# On the density of states near the Fermi level and transverse speed of sound of crystals of space group Pm-3m

Calculations with PBE in Quantum ESPRESSO gave the density of states near the Fermi level and transverse speed of sound of 18 crystals of space group Pm-3m, which are collected in the table below.

```
crystal,DOS within 0.2 eV of the Fermi level (states/eV per atom),transverse speed of sound (km/s)
La3AlGe,1.1,2.093
Ru3GaC,1.0,3.554
Ca3GeAs,0.9,2.661
Ca3GeP,0.9,3.037
MgNi3C,0.9,3.042
TiO,0.9,3.256
La3AlC,0.8,2.553
Ni3PbC,0.8,1.925
Ca3GeN,0.8,3.501
ScRu3C,0.7,3.997
YTi3N4,0.4,5.372
AlNi3C,0.4,3.393
NbO,0.4,4.592
Ti4CN3,0.4,6.250
Zr4CN3,0.3,4.757
HfTa3C4,0.3,4.003
TiGa3N4,0.3,4.001
Y3TiN4,0.2,4.828
```

On the whole, where the transverse speed of sound was higher, the density of states near the Fermi level was lower. This tendency did not hold for Ru3GaC and La3AlC. Although Ru3GaC had the higher transverse speed of sound (3.554 km/s against 2.553 km/s), its density of states near the Fermi level of 1.0 states/eV per atom was higher than the 0.8 states/eV per atom of La3AlC. For ScRu3C and TiGa3N4, the transverse speed of sound was close (3.997 km/s and 4.001 km/s), whereas the density of states near the Fermi level was not: 0.7 states/eV per atom for ScRu3C and 0.3 states/eV per atom for TiGa3N4.